# Summary of band gaps for crystals of three elements

The following table summarises band gaps for 10 crystals of three elements. The values were computed in GPAW 26.7.0 at the HSE06@PBE level. All calculations were performed on structures relaxed with PBEsol. The column of mean atomic mass is derived from the chemical formula alone.

| crystal | structure | mean atomic mass (u) | band gap (eV) |
|---|---|---|---|
| Ir2Pb2O7 | Fd-3m | 82.8 | 0.5 |
| Cs2HF | P4/mmm | 71.5 | 3.4 |
| Li2ICl | P4/mmm | 44.1 | 5.5 |
| ZnCd2S3 | Imm2 | 64.4 | 2.3 |
| Hf3SiO8 | R-3 | 57.6 | 5.0 |
| Mg2SiO4 | spinel | 20.1 | 7.0 |
| GaBO3 | R-3c | 25.7 | 6.0 |
| BaBeTe2 | R-3m | 100.4 | 1.2 |
| Mg2TeS | P4/mmm | 52.1 | 1.8 |
| AlAgS2 | P3m1 | 49.7 | 2.9 |

A higher mean atomic mass mostly goes with a smaller band gap. An exception is seen for Cs2HF and Mg2TeS: Cs2HF has the higher mean atomic mass of the two (71.5 u against 52.1 u), yet its band gap is larger (3.4 eV against 1.8 eV).